## Table of change in volume per atom and maximum atomic spin moment for point defects in crystals that contain zinc

Calculations with PBE in VASP gave the change in volume per atom and maximum atomic spin moment of 7 point defects in crystals that contain zinc, which are collected in the table below.

```
crystal    crystal structure                                            defect  change in volume (%)  max. spin moment of an atom (μB)
ZnSe                wurtzite    25% Fe, +2% biaxial strain in the (0001) plane                -0.343                              3.38
ZnS                 wurtzite                                            25% Fe                -1.079                              3.34
MgZnSeS                 P3m1                                            25% Fe                -0.370                              3.34
Zn2Al3Ni5             P4/mmm                                            10% Fe                 0.434                              2.18
ZnSnO3                   R-3                                          12.5% Cu                -0.174                              0.62
MgZnO2                  R-3m  25% Au, −1.5% biaxial strain in the (0001) plane                 5.075                              0.47
Sr2ZnP2                 Ibam                        Si-doped, cell of 30 atoms                 0.832                              0.15
```

The largest change in volume per atom in the table was that of MgZnO2 with 25% Au (5.075 %), and the smallest was that of ZnS with 25% Fe (-1.079 %). Crystals with a larger maximum atomic spin moment tended to have a smaller change in volume per atom. This tendency did not hold for ZnSe with 25% Fe and ZnS with 25% Fe. Although ZnSe with 25% Fe had the larger maximum atomic spin moment (3.38 μB against 3.34 μB), its change in volume per atom of -0.343 % was larger than the -1.079 % of ZnS with 25% Fe.